Crystals of space group C2/m that contain molybdenum: volume per atom and shear modulus

The table below lists the volume per atom and shear modulus of 12 crystals of space group C2/m that contain molybdenum, all calculated with MACE-MPA-0 in MACE.

```
crystal	volume per atom (Å³)	shear modulus (GPa)
ZrTi2MoGe4	17.664	45
Ta2Mo3	16.687	97
TiTaMo2	16.407	68
NbW4Mo	16.330	132
W6Mo	15.966	147
ZrTi2MoSi4	15.952	57
W3Mo4	15.836	131
WMo3	15.765	122
WMoSi4	13.534	188
Mo6C5	11.445	106
ZrTi2MoC4	10.960	179
WMoN2	9.937	222
```

The volume per atom and the shear modulus broadly run against each other here: where the first is larger, the second is usually lower. One pair that goes against the trend is W6Mo and Mo6C5. The volume per atom is 15.966 Å³ for W6Mo and 11.445 Å³ for Mo6C5, while the shear modulus is 147 GPa and 106 GPa, so the shear modulus of W6Mo is higher despite its larger volume per atom.